Listed here are 12 films that contain oxygen with their ionisation energy and band gap, all calculated with PBEsol+D3 using GPAW. Before these calculations, the crystal structures were relaxed with PBEsol.

| crystal | crystal structure | film | ionisation energy (eV) | band gap (eV) |
|---|---|---|---|---|
| Bi2SeO2(101) | I4/mmm | 11.1 Å | 4.423 | 1.3 |
| Cu4SeO(110) | P-43m | 6.6 Å | 4.903 | 0.6 |
| Na2ZnGeO4(010) | C222_1 | 7.7 Å | 4.912 | 2.4 |
| AlInO3(10-10) | P6_3/mmc | 11.3 Å | 5.706 | 1.3 |
| ZnO(10-10) | – | 8 Å, O at the surface | 5.860 | 1.0 |
| SnO2(001) | P4_2/mnm | 8.0 Å | 6.214 | 0.4 |
| GaInO3(100) | C2/m | 19.1 Å | 6.782 | 1.6 |
| Ga2O3(100) | C2/m | 11.9 Å | 7.078 | 2.2 |
| BeO(11-20) | wurtzite | 8.1 Å | 7.160 | 6.7 |
| SnSiO4(010) | P2_1/c | 6.8 Å | 7.720 | 1.9 |
| SiGeO4(001) | P2_1 | 14.1 Å | 7.820 | 3.0 |
| SiO2(0001) | P3_221 | 5.5 Å | 8.043 | 3.7 |

The values of band gap span the interval between SnO2(001), with 0.4 eV, and BeO(11-20), with 6.7 eV. On the whole, a higher ionisation energy goes with a larger band gap. The tendency does not hold for SnO2(001) and Bi2SeO2(101). Here the crystal with the higher ionisation energy, SnO2(001) (6.214 eV against 4.423 eV), has the smaller band gap (0.4 eV against 1.3 eV). Another exception is found for GaInO3(100) and Na2ZnGeO4(010). Of the two, GaInO3(100) has the higher ionisation energy, at 6.782 eV against 4.912 eV, but its band gap (1.6 eV) is smaller than that of Na2ZnGeO4(010) (2.4 eV). Although their ionisation energies are almost equal, at 7.078 eV and 7.160 eV, Ga2O3(100) and BeO(11-20) differ clearly in band gap: 2.2 eV against 6.7 eV.